Effective electron mass and minimum direct gap of crystals of space group F-43m

The table below lists the effective electron mass and minimum direct gap of 11 crystals of space group F-43m, calculated with r2SCAN in VASP 6.6.1. All structures had first been relaxed with a separate method, PBEsol. The mean atomic mass column needs no calculation of the crystal. The formula fixes it.

\begin{tabular}{lrrr}
\hline
crystal & electron mass (mₑ) & minimum direct gap (eV) & mean atomic mass (u) \\
\hline
CsNaGeF6 & 0.657 & 6.795 & 38.1 \\
Li5SbO & 0.202 & 1.367 & 24.6 \\
BaNaTiBiO6 & 0.337 & 1.061 & 51.3 \\
KLaZrHfO6 & 2.851 & 3.249 & 54.4 \\
BaSrZrTiO6 & 0.631 & 2.852 & 46.0 \\
HgSO4 & 0.456 & 2.523 & 49.4 \\
CaScPbBiO6 & 0.492 & 2.721 & 59.7 \\
HfGeO4 & 0.716 & 5.122 & 52.5 \\
SnSiO4 & 0.501 & 3.706 & 35.1 \\
Li5BiO & 0.088 & 0.660 & 37.1 \\
Li5PO & 0.235 & 1.278 & 11.7 \\
\hline
\end{tabular}

Crystals with a larger effective electron mass mostly have a larger minimum direct gap as well. One pair that goes against it is BaNaTiBiO6 (effective electron mass 0.337 mₑ, minimum direct gap 1.061 eV) and Li5SbO (effective electron mass 0.202 mₑ, minimum direct gap 1.367 eV). BaNaTiBiO6 has the larger effective electron mass, yet its minimum direct gap is smaller. KLaZrHfO6 is another exception: its effective electron mass is larger than that of CsNaGeF6 (2.851 mₑ against 0.657 mₑ), yet its minimum direct gap is smaller (3.249 eV against 6.795 eV).